## Values of band gaps for crystals of space group Imm2 that contain phosphorus

The following 12 crystals of space group Imm2 that contain phosphorus are shown with band gaps. The calculations used HSE06@PBE and were run in GPAW. Before these calculations, all crystal structures had been relaxed with PBE. The mean atomic mass was not calculated with the other values. It is taken from the formula.

\begin{tabular}{lrr}
\hline
crystal & band gap (eV) & mean atomic mass (u) \\
\hline
Al2GaP3 & 2.331 & 36 \\
Al3Ga2As3P2 & 1.982 & 51 \\
Al5AsP4 & 2.199 & 33 \\
In5AsP4 & 0.826 & 77 \\
Ga5AsP4 & 2.074 & 55 \\
Al7As6P & 2.142 & 48 \\
Al3Ga2As2P3 & 2.170 & 46 \\
AlGa2Sb2P & 0.718 & 73 \\
B3SbP2 & 1.174 & 36 \\
Ga3SbAsP & 0.766 & 73 \\
Al3AsP2 & 2.185 & 36 \\
Al2In3P5 & 1.886 & 55 \\
\hline
\end{tabular}

The band gap is largest for Al2GaP3 (2.331 eV) and smallest for AlGa2Sb2P (0.718 eV). Most pairs of crystals follow one pattern. The one with the higher mean atomic mass has the smaller band gap. Ga5AsP4 and B3SbP2 go against this. The mean atomic mass of Ga5AsP4 is higher, 55 u against 36 u. Yet its band gap is larger, 2.074 eV against 1.174 eV. Going down the group in Al5AsP4 2.199 eV, Ga5AsP4 2.074 eV, In5AsP4 0.826 eV, the band gap falls at each step. The table can be split by whether the crystals contain antimony. The 3 that do have a mean band gap of 0.886 eV. The others have a mean of 1.977 eV. Whether every crystal here can be made is not shown by such calculations. Some exist only on paper.